The following table gives calculated density of states near the Fermi level and Fermi velocity for 10 crystals of space group P4/mmm that contain platinum. The calculations used PBEsol as implemented in Quantum ESPRESSO. All structures had been relaxed with PBE prior to the calculations reported here.

```
crystal	DOS within 0.2 eV of the Fermi level (states/eV per atom)	mean Fermi velocity (×10⁵ m/s)
AlCuPt2	0.2	5.790
Fe2PdPt	0.7	4.583
PtW	0.8	4.428
CuPt	0.9	3.977
CoPt	1.2	3.691
FeNiPt2	0.8	3.524
NiAgPt2	1.1	3.416
NiPt	1.5	3.192
Co2NiPt	1.1	3.144
Ni2PdPt	1.6	2.632
```

On the whole, the Fermi velocity falls as the density of states near the Fermi level rises, though the trend admits exceptions. Take CuPt and FeNiPt2. The density of states near the Fermi level of CuPt is higher, 0.9 states/eV per atom against 0.8 states/eV per atom, but its Fermi velocity, 3.977 ×10⁵ m/s, is higher than that of FeNiPt2, 3.524 ×10⁵ m/s. Of the entries, 5 contain nickel. Their density of states near the Fermi level averages 1.2 states/eV per atom, against 0.8 states/eV per atom for the others.